## Point defects in crystals that contain oxygen and their calculated change in volume per atom, gap between filled and empty levels and distance to the site's neighbours

Each row is one of 12 point defects in crystals that contain oxygen, and the columns give the change in volume per atom, gap between filled and empty levels and distance to the site's neighbours. The numbers are calculated, using r2SCAN as implemented in the unnamed code.

\begin{tabular}{lrrrrr}
\hline
crystal & crystal structure & defect & change in volume (\%) & gap between filled and empty levels (eV) & mean distance to neighbours (Å) \\
\hline
Al2O3 & R-3c & 16.7\% Br & 32.83 & 0.000 & 2.6923 \\
MgO2 & Pa-3 & 12.5\% B & 12.26 & 1.310 & 1.3131 \\
SiO2 & I-42d & 12.5\% Li & 5.98 & 0.000 & 1.8663 \\
ZnAl2O4 & spinel & 25\% Se & 3.95 & 2.241 & 2.1514 \\
CdSnO3 & Pnma & 12.5\% Bi & 2.08 & 0.000 & 2.1828 \\
NbAlO4 & C2/m & 25\% Ga & 1.47 & 4.031 & 1.9705 \\
ZrO2 & rutile & N-doped, cell of 24 atoms & 0.93 & 1.452 & 2.1703 \\
SrO2 & Cmcm & La-doped, cell of 36 atoms & 0.33 & 1.631 & 2.4834 \\
ZrSiO4 & I4\_1/amd & 12.5\% Sc & 0.04 & 0.000 & 2.2302 \\
Bi2O3 & P31c & Sb-doped, cell of 40 atoms & -0.31 & 2.124 & 1.9947 \\
Mg2SiSnO6 & R3 & Ga-doped, cell of 40 atoms & -1.21 & 0.000 & 2.0048 \\
NbInO4 & P2/c & Ge-doped, cell of 24 atoms & -2.74 & 0.000 & 2.0248 \\
\hline
\end{tabular}

Sorting by gap between filled and empty levels tells you little about the change in volume per atom. The two don't follow each other in any obvious way in this set. Of all the crystals here, Al2O3 with 16.7% Br has the largest change in volume per atom, at 32.83 %, and Ge-doped NbInO4 has the smallest, at −2.74 %. For the 3 crystals that contain aluminium, the change in volume per atom averages 12.75 %, compared with 1.93 % for the remaining ones.